For 12 crystals of space group P31m that contain tin we calculated the band gap and lattice parameter a with PBEsol in VASP 6.6.1, and the results are in the table below. The mean atomic mass is simply derived from the formula, so it does not depend on the calculations.

```
crystal,band gap (eV),mean atomic mass (u),a (Å)
Si5GeSn3C9,0.721,37.63,5.644
Mg2Zn9SnO12,0.384,39.49,5.676
MgZn9Sn2O12,0.000,43.42,5.688
Si2SnC,0.219,46.72,6.257
Cd5SnO6,0.000,64.73,6.273
Sn3TeSe5,0.203,97.62,6.705
Si6Ge5Sn,0.260,54.20,6.845
Si8GeSn3,0.000,54.45,6.979
Si2GeSn,0.202,61.88,7.029
Si5Ge4Sn3,0.000,65.59,7.057
SiGe2Sn,0.000,73.01,7.116
SiGe8Sn3,0.000,80.44,7.160
```

There is a rough trend that the lattice parameter a is larger where the mean atomic mass is higher. Sn3TeSe5 and Si2GeSn do not follow this. The mean atomic mass of Sn3TeSe5 is higher (97.62 u versus 61.88 u), but its lattice parameter a of 6.705 Å is smaller than the 7.029 Å of Si2GeSn. If we split the table, the 3 crystals that contain oxygen average 5.879 Å in lattice parameter a, and the remaining ones 6.755 Å. The lattice parameter a ranges from 5.644 Å for Si5GeSn3C9 up to 7.160 Å for SiGe8Sn3.